### Calculated transverse speed of sound, mean nearest-neighbour distance and shear modulus across crystals of two elements

Calculations with LDA in GPAW 26.7.0 supply the transverse speed of sound, mean nearest-neighbour distance and shear modulus of the 9 crystals of two elements gathered in the following table.

```
crystal             transverse speed of sound (km/s)  mean nearest-neighbour distance (Å)  shear modulus (GPa)
TiB (rock salt)                                 4.44                                2.228                86.90
NaF (rock salt)                                 3.49                                2.257                36.95
NiAs2 (C2/c)                                    2.80                                2.263                54.49
SiGe2 (Pmn2_1)                                  3.55                                2.393                56.41
RuAs2 (Pnnm)                                    3.74                                2.418               119.88
NiGe (CsCl type)                                1.37                                2.511                16.84
LaCu2 (P6/mmm)                                  1.63                                2.649                20.46
CdTe (zinc blende)                              1.61                                2.765                15.82
Nb7Au (Im-3m)                                   2.69                                2.799                75.16
```

Where the transverse speed of sound is higher, the shear modulus is usually higher too. An exception appears with NaF and Nb7Au. Although NaF has the higher transverse speed of sound (3.49 km/s against 2.69 km/s), its shear modulus of 36.95 GPa is lower than the 75.16 GPa of Nb7Au. Across the table, the shear modulus is highest for RuAs2 (119.88 GPa) and lowest for CdTe (15.82 GPa).